For 12 crystals of space group R3m I calculated the transverse speed of sound and Young's modulus with PBEsol, using SIESTA, and collected the results in the table below. The mean atomic mass isn't a calculated result. It follows directly from the chemical formula.

| crystal | mean atomic mass (u) | transverse speed of sound (km/s) | Young's modulus (GPa) |
|---|---|---|---|
| ScCdPS | 55 | 1.77 | 32.95 |
| MnCdSe2 | 81 | 1.56 | 34.44 |
| MgHgTeSe | 108 | 1.48 | 34.54 |
| NbCu3Te3Se | 93 | 1.89 | 54.64 |
| InAlSb2 | 96 | 2.24 | 63.59 |
| InCdPS | 73 | 2.29 | 66.96 |
| GeSe | 76 | 2.29 | 71.51 |
| AlTlAsP | 84 | 2.39 | 81.22 |
| ZnAlAsS | 50 | 3.05 | 91.56 |
| CoPdSeO | 65 | 2.10 | 95.97 |
| Al2AsP | 40 | 3.74 | 107.01 |
| Li2AlGaGe2 | 43 | 3.53 | 115.47 |

In this set, Li2AlGaGe2 has the highest Young's modulus, 115.47 GPa, and ScCdPS the lowest, 32.95 GPa. On the whole, transverse speed of sound and Young's modulus rise together here. Where the transverse speed of sound is higher, the Young's modulus is usually higher as well. Compare InCdPS with CoPdSeO. Although InCdPS has the higher transverse speed of sound, 2.29 km/s against 2.10 km/s, its Young's modulus of 66.96 GPa is lower than that of CoPdSeO, 95.97 GPa.